I used VASP with SCAN to calculate the volume per atom and density of 17 crystals of space group P3m1. The table collects the results. Unlike the other columns, the mean atomic mass comes from the formula, not from the calculations.

```json
[
  {"crystal": "Al3GaB2N6", "volume per atom (Å³)": 9.10, "density (g/cm³)": 3.898, "mean atomic mass (u)": 21.36},
  {"crystal": "Ti2NbW3N6", "volume per atom (Å³)": 10.01, "density (g/cm³)": 11.399, "mean atomic mass (u)": 68.68},
  {"crystal": "Si4GeC5", "volume per atom (Å³)": 10.62, "density (g/cm³)": 3.833, "mean atomic mass (u)": 24.50},
  {"crystal": "GaInN2", "volume per atom (Å³)": 13.44, "density (g/cm³)": 6.568, "mean atomic mass (u)": 53.14},
  {"crystal": "La2YAlO6", "volume per atom (Å³)": 13.94, "density (g/cm³)": 5.832, "mean atomic mass (u)": 48.97},
  {"crystal": "LaLuO3", "volume per atom (Å³)": 14.30, "density (g/cm³)": 8.404, "mean atomic mass (u)": 72.38},
  {"crystal": "EuGeN2", "volume per atom (Å³)": 15.59, "density (g/cm³)": 6.727, "mean atomic mass (u)": 63.15},
  {"crystal": "AlFeAsN", "volume per atom (Å³)": 16.05, "density (g/cm³)": 4.442, "mean atomic mass (u)": 42.94},
  {"crystal": "Ag2AuSn", "volume per atom (Å³)": 19.21, "density (g/cm³)": 11.482, "mean atomic mass (u)": 132.85},
  {"crystal": "In2BP3", "volume per atom (Å³)": 20.81, "density (g/cm³)": 4.433, "mean atomic mass (u)": 55.56},
  {"crystal": "MgGeAs2", "volume per atom (Å³)": 25.10, "density (g/cm³)": 4.082, "mean atomic mass (u)": 61.69},
  {"crystal": "Si2Pb", "volume per atom (Å³)": 25.74, "density (g/cm³)": 5.664, "mean atomic mass (u)": 87.79},
  {"crystal": "Al2SbAs", "volume per atom (Å³)": 26.00, "density (g/cm³)": 4.003, "mean atomic mass (u)": 62.66},
  {"crystal": "Al3BiSbP", "volume per atom (Å³)": 27.02, "density (g/cm³)": 4.534, "mean atomic mass (u)": 73.78},
  {"crystal": "Cd4Se3S", "volume per atom (Å³)": 27.85, "density (g/cm³)": 5.356, "mean atomic mass (u)": 89.83},
  {"crystal": "Hg3Se2S", "volume per atom (Å³)": 27.97, "density (g/cm³)": 7.836, "mean atomic mass (u)": 131.96},
  {"crystal": "YbMg2BiSb", "volume per atom (Å³)": 28.44, "density (g/cm³)": 6.451, "mean atomic mass (u)": 110.48}
]
```

- No crystal here has a volume per atom above that of YbMg2BiSb (28.44 Å³) or below that of Al3GaB2N6 (9.10 Å³).
- In most pairs of crystals, the one with the higher mean atomic mass also has the larger volume per atom.
- I note Ti2NbW3N6 and AlFeAsN as one departure from the rule. The mean atomic mass of Ti2NbW3N6 (68.68 u) is higher than that of AlFeAsN (42.94 u), and still its volume per atom, 10.01 Å³, is smaller than 16.05 Å³.
- Compared with Al3BiSbP, Ag2AuSn is also out of line. Its mean atomic mass is higher (132.85 u against 73.78 u), whereas its volume per atom is smaller (19.21 Å³ against 27.02 Å³).
- With a mean atomic mass of 132.85 u for Ag2AuSn and 131.96 u for Hg3Se2S, the two are close in mean atomic mass. Their volume per atom, however, is 19.21 Å³ and 27.97 Å³.